## Mean nearest-neighbour distance and surface energy: results for films with (001) faces

Calculations with MACE-MPA-0 in MACE 0.3.16 gave mean nearest-neighbour distance and surface energy for 8 films with (001) faces, as tabulated below.

```
crystal       crystal structure    film  mean nearest-neighbour distance (Å)  surface energy (J/m²)
CaMgO4(001)              P2_1/c  10.3 Å                               1.7397                  0.626
MgNb2O5(001)               Cmcm   9.8 Å                               1.9285                  0.642
LaTaO4(001)              P2_1/c   7.6 Å                               1.9907                  0.875
ZnAl2(001)                 Immm   4.2 Å                               2.8437                  0.929
MoGe(001)                 P2_13   5.0 Å                               2.5352                  1.425
Al2CoNi(001)               Cmcm   6.1 Å                               2.4416                  1.736
AlNiRu(001)                Cmcm   5.7 Å                               2.5232                  2.050
Ti2Cu(001)               I4/mmm  15.9 Å                               2.6994                  2.221
```

Surface energy generally follows mean nearest-neighbour distance: crystals whose mean nearest-neighbour distance is larger mostly have a higher surface energy. ZnAl2(001) and AlNiRu(001) run against this tendency. ZnAl2(001) has the larger mean nearest-neighbour distance, 2.8437 Å against 2.5232 Å, yet its surface energy is lower: 0.929 J/m² against 2.050 J/m². Values of mean nearest-neighbour distance range from 1.7397 Å for CaMgO4(001) to 2.8437 Å for ZnAl2(001).